**Worked example: density and Poisson's ratio for crystals of space group P-3m1**

The table lists 9 crystals of space group P-3m1 together with their density and Poisson's ratio. All values were calculated with PBEsol in Quantum ESPRESSO 7.5.

| crystal | density (g/cm³) | Poisson's ratio |
|---|---|---|
| RuMoN2 | 9.7 | 0.35 |
| Ca3CdHg2 | 6.7 | 0.26 |
| Al2InNi3 | 7.4 | 0.32 |
| Al3Rh2Ru | 8.2 | 0.26 |
| Be2CdN2 | 5.9 | 0.33 |
| Y3InAg2 | 6.9 | 0.34 |
| Al2GaInO6 | 5.4 | 0.30 |
| Y3MgTl2 | 7.5 | 0.29 |
| CdPb2Se3 | 8.1 | 0.32 |

The density ranges from 5.4 g/cm³ for Al2GaInO6 to 9.7 g/cm³ for RuMoN2. So RuMoN2 has the highest value, and Al2GaInO6 has the lowest. Now we compare the Poisson's ratio with the density. In this table, no clear relation between them can be seen. Some crystals here contain indium, namely 3 of them. Their density averages 6.6 g/cm³. The rest average 7.7 g/cm³.